**Crystals of space group Cm and their calculated volume per atom and density**

The following table contains volume per atom and density for 20 crystals of space group Cm. The values were calculated with SIESTA 5.4.2 at the LDA level. The column of mean atomic masses is taken from the formulas and does not stem from the calculations.

\begin{tabular}{lrrr}
\hline
crystal & volume per atom (Å³) & density (g/cm³) & mean atomic mass (u) \\
\hline
Mo2Sn2Se3S5 & 21.185 & 5.4 & 68.9 \\
Al2B2SbN3 & 13.242 & 3.8 & 29.9 \\
Y3AlGaIn3N8 & 12.138 & 7.0 & 51.2 \\
In4B3P7 & 18.250 & 4.6 & 50.6 \\
Sn4TeSe2S5 & 24.794 & 5.1 & 76.7 \\
Mg2GeSe2O2 & 19.396 & 3.8 & 44.5 \\
Al2B4PN5 & 11.517 & 2.4 & 16.5 \\
Ti2SeS3 & 18.363 & 4.1 & 45.1 \\
AlIn5N6 & 14.410 & 6.6 & 57.1 \\
YSc2InO6 & 12.649 & 5.1 & 39.0 \\
GeSn2Se3S3 & 22.265 & 5.3 & 71.5 \\
Mg2ZnCd3Te2Se4 & 27.378 & 5.2 & 85.2 \\
Al3InSe4 & 25.321 & 4.2 & 64.0 \\
AlGa3O6 & 9.971 & 5.5 & 33.2 \\
Nb4TeSe4S3 & 21.006 & 6.0 & 75.9 \\
CaCu2SnSe3S & 24.040 & 4.8 & 69.4 \\
KZrTiSnO6 & 19.093 & 3.4 & 39.3 \\
Nb2W2TeSe7 & 20.875 & 8.2 & 102.8 \\
Bi3Sb3Te6Se2S & 29.729 & 7.3 & 129.9 \\
Sn2TeSeS2 & 24.721 & 5.7 & 84.7 \\
\hline
\end{tabular}

Crystals with a larger volume per atom tend to have a higher mean atomic mass as well. An exception is formed by Al3InSe4 and Nb2W2TeSe7: the volume per atom of Al3InSe4 (25.321 Å³) is larger than that of Nb2W2TeSe7 (20.875 Å³), yet its mean atomic mass (64.0 u) is lower than that of Nb2W2TeSe7 (102.8 u). Mg2GeSe2O2 and AlIn5N6 also depart from the tendency. Although a larger volume per atom is found for Mg2GeSe2O2 (19.396 Å³ against 14.410 Å³), its mean atomic mass is lower, with 44.5 u against 57.1 u for AlIn5N6. The mean volume per atom amounts to 23.256 Å³ among the 12 crystals that contain selenium and to 13.909 Å³ among the rest. The volume per atom ranges from 9.971 Å³ for AlGa3O6 to 29.729 Å³ for Bi3Sb3Te6Se2S.